Elastic constant C11 and shear modulus for crystals that contain indium

The elastic constant C11 and shear modulus given here for 7 crystals that contain indium come from LDA calculations in GPAW 26.7.0.

```
crystal       structure  C11 (GPa)  shear modulus (GPa)
CaIn          CsCl type      57.00                 24.7
YIn           CsCl type      79.05                 24.1
AlIn2SbAs2         P3m1      97.22                 27.2
InAs           wurtzite     100.72                 27.6
InP         zinc blende     101.47                 34.4
InP            wurtzite     120.87                 33.9
InN            wurtzite     231.49                 57.2
```

As a rule, the elastic constant C11 is higher where the shear modulus is higher. The tendency fails for CaIn compared with YIn: shear modulus 24.7 GPa against 24.1 GPa, yet elastic constant C11 57.00 GPa against 79.05 GPa, so its elastic constant C11 is lower despite its higher shear modulus. The shear modulus is highest for InN and lowest for YIn, at 57.2 GPa and 24.1 GPa.